Table: gap between filled and empty levels and maximum atomic spin moment for point defects in crystals that contain aluminium

For 10 point defects in crystals that contain aluminium we calculated the gap between filled and empty levels and maximum atomic spin moment with RPBE in VASP, and the results are in the table below. We relaxed the structures with PBEsol first and then ran the calculations on them.

```
crystal   crystal structure                                      defect  gap between filled and empty levels (eV)  max. spin moment of an atom (μB)
LiAlO2                 R-3m                Al vacancy, cell of 63 atoms                                      0.00                             0.303
AlGaO3                   Cm  Ga vacancy (6-fold site), cell of 29 atoms                                      0.03                             0.426
Al3InO6                  R3  Al vacancy (site 2 of 3), cell of 39 atoms                                      0.00                             0.309
Mn4Al11                 P-1                  Ge-doped, cell of 30 atoms                                      0.11                             1.063
ScAlO3                   R3                  Zr-doped, cell of 40 atoms                                      0.00                             0.283
Na3AlP2                Ibam                  Si-doped, cell of 24 atoms                                      0.11                             0.176
Al2SeS                    –                             4.17% Cd, sheet                                      0.47                             0.087
YScAl4N6                 Cm  Al vacancy (site 2 of 2), cell of 35 atoms                                      0.31                             0.453
Al3NO3                 R-3m            N interstitial, cell of 29 atoms                                      1.14                             0.452
AlB3N4                 Amm2   N vacancy (next to 4 B), cell of 47 atoms                                      0.19                             0.231
```

Of all crystals in the table, Ge-doped Mn4Al11 has the largest maximum atomic spin moment (1.063 μB) and Al2SeS with 4.17% Cd the smallest maximum atomic spin moment (0.087 μB). In this table the maximum atomic spin moment and the gap between filled and empty levels do not seem to be related in any clear way. For the Al vacancy in YScAl4N6 and the N interstitial in Al3NO3 the maximum atomic spin moment is nearly the same (0.453 μB vs. 0.452 μB), but the gap between filled and empty levels differs noticeably (0.31 eV vs. 1.14 eV).